For 9 point defects in crystals that contain carbon, the distance to the site's neighbours and substitution energy given here were obtained from calculations with PET-OMat-S, performed in UPET.

```
crystal,crystal structure,defect,mean distance to neighbours (Å),substitution energy (eV)
Hf3Al2WC2,P3m1,"Si-doped, cell of 32 atoms",2.4264,2.52
Si4PbC5,P3m1,"N-doped, cell of 30 atoms",1.9708,-0.49
ZrHfAl4C5,R3m,"Ga-doped, cell of 33 atoms",2.0594,1.24
HfNbAlC,P-3m1,"Zr-doped, cell of 32 atoms",2.2758,0.09
NbW2Mo2C5,P3m1,"Fe-doped, cell of 40 atoms",2.1704,1.94
TaNbC2,P-6m2,"Zr-doped, cell of 32 atoms",2.2241,-0.54
TiSiC2,P3m1,"Ga-doped, cell of 36 atoms",2.0846,1.60
LaB4C2,Amm2,"N-doped, cell of 28 atoms",1.9289,-1.02
HfMoCN,P3m1,"Sn-doped, cell of 36 atoms",2.4604,3.92
```

Among the crystals in the table, Sn-doped HfMoCN has the highest substitution energy, at 3.92 eV, and N-doped LaB4C2 has the lowest substitution energy, at −1.02 eV. In general, the distance to the site's neighbours tends to be larger where the substitution energy is higher. One deviation concerns Ga-doped ZrHfAl4C5 and Zr-doped TaNbC2. The substitution energy is higher for Ga-doped ZrHfAl4C5, at 1.24 eV against −0.54 eV, but the distance to the site's neighbours of Ga-doped ZrHfAl4C5, 2.0594 Å, is smaller than that of Zr-doped TaNbC2, 2.2241 Å. A further exception is found for Fe-doped NbW2Mo2C5 and Zr-doped HfNbAlC: Fe-doped NbW2Mo2C5 has the higher substitution energy of the two (1.94 eV against 0.09 eV), yet its distance to the site's neighbours of 2.1704 Å is smaller than that of Zr-doped HfNbAlC (2.2758 Å). Among the crystals in the table, 4 contain hafnium. Their mean substitution energy is 1.94 eV, compared with 0.30 eV for the remainder.